The values in this table come from MACE-MPA-0 calculations in MACE 0.3.16 and cover the minimum optical phonon frequency, elastic constant C44 and Young's modulus of 9 crystals of space group P4/mmm.

```
crystal    min. optical phonon at Γ (cm⁻¹)  C44 (GPa)  Young's modulus (GPa)
HfTiC2                              196.64     173.82                    455
TiCo6AgC2                            82.70      68.40                    233
Nb4Cu3Ir                             75.02      93.19                    135
Al4CuAg                              74.18      27.06                     54
Ti5Ni3                               69.16      54.95                    104
La2Al8Ni                             62.83      48.66                    120
SrEuTi2O6                           −28.56     104.41                    263
BaSnSeO2                           −110.56      25.76                    107
La2NbCoS6                          −164.19      15.28                     66
```

Crystals with a higher elastic constant C44 mostly have a higher minimum optical phonon frequency as well. Counter to this tendency, the minimum optical phonon frequency of SrEuTi2O6 (−28.56 cm⁻¹) is lower than that of Al4CuAg (74.18 cm⁻¹), even though the elastic constant C44 of SrEuTi2O6 is higher (104.41 GPa vs 27.06 GPa). HfTiC2 has the highest minimum optical phonon frequency in the table, at 196.64 cm⁻¹, and La2NbCoS6 the lowest, at −164.19 cm⁻¹. The phonon frequencies below follow the usual convention, in which a negative sign marks an imaginary frequency. An imaginary frequency indicates that the structure is not stable as it stands.